For 6 films that contain nickel, the density of states near the Fermi level and work function were computed at the AM05 level with Quantum ESPRESSO 7.5. The results are collected in the table. Structural relaxation was carried out in advance with PBEsol.

| crystal | crystal structure | film | DOS within 0.2 eV of the Fermi level (states/eV per atom) | work function (eV) |
|---|---|---|---|---|
| Ni6CuPt(111) | – | 8 Å, Pt at the surface | 1.63 | 5.3 |
| Ni3Cu(111) | – | 8 Å, Cu at the surface | 1.43 | 5.1 |
| VNiPt(001) | C2/c | 8.5 Å | 1.12 | 5.0 |
| NiSiGe(110) | – | 8 Å, Si at the surface | 0.28 | 4.6 |
| FeNi2SiGe2(110) | – | 8 Å, Fe at the surface | 0.62 | 4.5 |
| Al4Ni3(110) | C2/m | 10.9 Å | 0.50 | 4.2 |

- Among the crystals listed, Ni6CuPt(111) has the highest density of states near the Fermi level, at 1.63 states/eV per atom, and NiSiGe(110) the lowest, at 0.28 states/eV per atom.
- Where the density of states near the Fermi level is higher, the work function is, as a rule, larger too.
- This tendency is not followed by FeNi2SiGe2(110) and NiSiGe(110). Although FeNi2SiGe2(110) has the higher density of states near the Fermi level (0.62 states/eV per atom against 0.28 states/eV per atom), its work function is smaller (4.5 eV against 4.6 eV).